### Calculated Debye temperature and density of crystals that contain zinc

The table lists the Debye temperature and density of 13 crystals that contain zinc, calculated with SevenNet-l3i5 in SevenNet.

| crystal | structure | elastic Debye temperature (K) | density (g/cm³) |
|---|---|---|---|
| SrZnPt | Ima2 | 166.9 | 8.513 |
| ZnHgTeSe | R3m | 163.6 | 6.530 |
| Zn2Cd3Te5 | R3m | 167.3 | 5.463 |
| Zn3CdTe4 | P-43m | 188.5 | 5.450 |
| MgZn6CdO8 | Cm | 371.1 | 5.280 |
| Zn3Te2S | I-4m2 | 232.4 | 5.086 |
| MgZnGe4O10 | Amm2 | 540.1 | 5.038 |
| Mg2ZnCd3Te6 | P31m | 162.5 | 4.853 |
| ZnF2 | rutile | 383.5 | 4.679 |
| Sc2ZnGeN4 | P-6m2 | 411.6 | 4.672 |
| ZnSiO3 | Cm | 406.7 | 4.367 |
| MgZn3F8 | Immm | 425.2 | 4.297 |
| Mg3ZnF8 | Immm | 531.1 | 3.481 |

Of the crystals in the table, MgZnGe4O10 had the highest Debye temperature (540.1 K) and Mg2ZnCd3Te6 the lowest Debye temperature (162.5 K). When the crystals were compared pairwise, the one with the higher density usually had the lower Debye temperature. An exception was Zn3CdTe4, whose density of 5.450 g/cm³ exceeded the 4.853 g/cm³ of Mg2ZnCd3Te6, while its Debye temperature of 188.5 K was higher than the 162.5 K of Mg2ZnCd3Te6.